The following table lists 15 crystals that contain niobium together with their formation energy and mean nearest-neighbour distance, values that were obtained from PBEsol calculations carried out in GPAW.

```
crystal             structure  formation energy (eV/atom)  mean nearest-neighbour distance (Å)
Nb2O5                    Cmmm                      -2.714                                1.924
Sc2TaNbO8                  Cm                      -3.194                                1.929
NaNbO3                   Amm2                      -2.567                                1.997
Nb3V2CN4                 Immm                      -1.054                                2.108
KNbO3        cubic perovskite                      -2.612                                2.155
Ba3SrTaNbO9              P3m1                      -3.007                                2.162
HfNb4N5                  C2/m                      -1.350                                2.170
TiNb5N6                 P-6m2                      -1.435                                2.171
Hf2NbN3                  Immm                      -1.676                                2.217
NbTeO                    Cmmm                      -1.277                                2.291
Ta3Nb3C2S4              P-3m1                      -0.674                                2.376
LiNbSe3                   R3c                      -0.764                                2.476
TaNbP2                   R-3m                      -0.601                                2.508
Li2NbSe2                 Fmm2                      -0.650                                2.523
Nb3In                   Pm-3n                      -0.023                                2.705
```

The highest formation energy in the table is found for Nb3In, namely -0.023 eV/atom, and the lowest for Sc2TaNbO8, namely -3.194 eV/atom. The formation energy and the mean nearest-neighbour distance broadly move together in this set, so that crystals with a higher formation energy mostly show a larger mean nearest-neighbour distance as well. The comparison between Nb3V2CN4 and Hf2NbN3 does not fit this picture. The formation energy of Nb3V2CN4 is -1.054 eV/atom, higher than the -1.676 eV/atom of Hf2NbN3, but the mean nearest-neighbour distance of Nb3V2CN4 is smaller, at 2.108 Å compared with 2.217 Å. The comparison of NaNbO3 with Ba3SrTaNbO9 gives a further exception. Here the higher formation energy belongs to NaNbO3 (-2.567 eV/atom, against -3.007 eV/atom for Ba3SrTaNbO9), while the mean nearest-neighbour distance of NaNbO3, at 1.997 Å, is smaller than the 2.162 Å found for Ba3SrTaNbO9. The mean formation energy is -2.562 eV/atom among the 6 crystals that contain oxygen and -0.914 eV/atom among those that do not.